# Table of mean nearest-neighbour distance and surface energy for films with (11-20) faces

The table lists the mean nearest-neighbour distance and surface energy of 10 films with (11-20) faces. All values were calculated with PET-OMat-S in UPET 0.3.1.

```
crystal          crystal structure   film  mean nearest-neighbour distance (Å)  surface energy (J/m²)
CoCu(11-20)                   R-3m  6.1 Å                                2.395                    2.0
RuMoN2(11-20)             P6_3/mmc  4.3 Å                                2.039                    1.7
CoPtO2(11-20)                 R-3m  5.6 Å                                1.931                    1.4
CaMn2P2(11-20)               P-3m1  7.5 Å                                2.396                    1.1
Al2CoCu3(11-20)               R-3m  3.9 Å                                2.409                    1.0
Ti2SeS(11-20)                P-6m2  9.8 Å                                2.446                    0.9
Al2GaP3(11-20)                P3m1  9.7 Å                                2.357                    0.8
GaAlSb2(11-20)                P3m1  4.4 Å                                2.641                    0.4
ZnTe(11-20)               wurtzite  4.3 Å                                2.598                    0.2
CdTe(11-20)               wurtzite  9.3 Å                                2.812                    0.2
```

The mean nearest-neighbour distance ranges from 1.931 Å for CoPtO2(11-20) to 2.812 Å for CdTe(11-20). The mean nearest-neighbour distance and the surface energy tend to move in opposite directions. A larger mean nearest-neighbour distance usually comes with a lower surface energy. Not every pair fits. For CoCu(11-20) the mean nearest-neighbour distance is 2.395 Å and the surface energy is 2.0 J/m². For CoPtO2(11-20) they are 1.931 Å and 1.4 J/m². The surface energy of CoCu(11-20) is higher, although its mean nearest-neighbour distance is larger. The mean nearest-neighbour distance is almost equal for CoCu(11-20) (2.395 Å) and CaMn2P2(11-20) (2.396 Å). The surface energy is not: 2.0 J/m² against 1.1 J/m².